For 8 point defects in crystals that contain zinc, the distance to the site's neighbours and maximum gap near the Fermi level were calculated with vdW-DF-cx, using SIESTA, and the results are collected in the following table.

| crystal | crystal structure | defect | mean distance to neighbours (Å) | max. gap near the Fermi level (eV) |
|---|---|---|---|---|
| Zn2SeS | P3m1 | 5.56% Al | 2.3733 | 1.283 |
| ZnCd3S4 | P-43m | Li-doped, cell of 32 atoms | 2.4166 | 1.525 |
| Mg5ZnSe6 | Cmmm | 16.7% Br | 2.8319 | 0.903 |
| MgZn3O4 | Pm | 16.7% Al | 1.8348 | 1.315 |
| Zn3AlInO6 | R3m | 16.7% Cl | 2.6060 | 0.493 |
| Zn3MoN4 | Pmn2_1 | O-doped, cell of 32 atoms | 2.0706 | 2.055 |
| HgZnTe2 | I-42d | Sb-doped, cell of 32 atoms | 2.6517 | 0.363 |
| Zn4CdSe2S3 | R3m | As-doped, cell of 30 atoms | 2.4025 | 1.061 |

A tendency can be seen in the table: a larger maximum gap near the Fermi level mostly comes with a smaller distance to the site's neighbours. Not every pair follows this pattern. For Li-doped ZnCd3S4 the maximum gap near the Fermi level is 1.525 eV and for Zn2SeS with 5.56% Al it is 1.283 eV, so Li-doped ZnCd3S4 has the larger maximum gap near the Fermi level, yet the distance to the site's neighbours of Li-doped ZnCd3S4, 2.4166 Å, is larger than the 2.3733 Å of Zn2SeS with 5.56% Al. The distance to the site's neighbours is largest for Mg5ZnSe6 with 16.7% Br, at 2.8319 Å, and smallest for MgZn3O4 with 16.7% Al, at 1.8348 Å.